Density of states near the Fermi level and distance to the site's neighbours in a set of antimony-doped crystals that contain tin

This table covers density of states near the Fermi level and distance to the site's neighbours for 9 antimony-doped crystals that contain tin. The numbers come from calculations. They were run in tblite with GFN1-xTB.

<table>
<tr><th>crystal</th><th>crystal structure</th><th>defect</th><th>DOS within 0.4 eV of the Fermi level (states/eV per atom)</th><th>mean distance to neighbours (Å)</th></tr>
<tr><td>Si5Ge5SnC</td><td>Pm</td><td>Sb-doped, cell of 24 atoms</td><td>0.198</td><td>2.64</td></tr>
<tr><td>Si4Ge3Sn</td><td>P3m1</td><td>Sb-doped, cell of 32 atoms</td><td>0.197</td><td>2.62</td></tr>
<tr><td>Ge6SnC</td><td>P3m1</td><td>Sb-doped, cell of 32 atoms</td><td>0.169</td><td>2.45</td></tr>
<tr><td>Si3Ge2SnC2</td><td>P3m1</td><td>Sb-doped, cell of 32 atoms</td><td>0.165</td><td>2.33</td></tr>
<tr><td>Si3Ge4Sn</td><td>P3m1</td><td>Sb-doped, cell of 32 atoms</td><td>0.164</td><td>2.64</td></tr>
<tr><td>Si4Ge5Sn</td><td>R3m</td><td>Sb-doped, cell of 30 atoms</td><td>0.152</td><td>2.68</td></tr>
<tr><td>Ge7Sn</td><td>Pmm2</td><td>Sb-doped, cell of 32 atoms</td><td>0.149</td><td>2.67</td></tr>
<tr><td>SiGe6Sn</td><td>P3m1</td><td>Sb-doped, cell of 32 atoms</td><td>0.144</td><td>2.64</td></tr>
<tr><td>Si5GeSnC5</td><td>P3m1</td><td>Sb-doped, cell of 36 atoms</td><td>0.105</td><td>2.36</td></tr>
</table>

Sb-doped Si5Ge5SnC has the highest density of states near the Fermi level in the table, at 0.198 states/eV per atom. Sb-doped Si5GeSnC5 has the lowest, at 0.105 states/eV per atom. The distance to the site's neighbours and the density of states near the Fermi level show no clear relation in this table.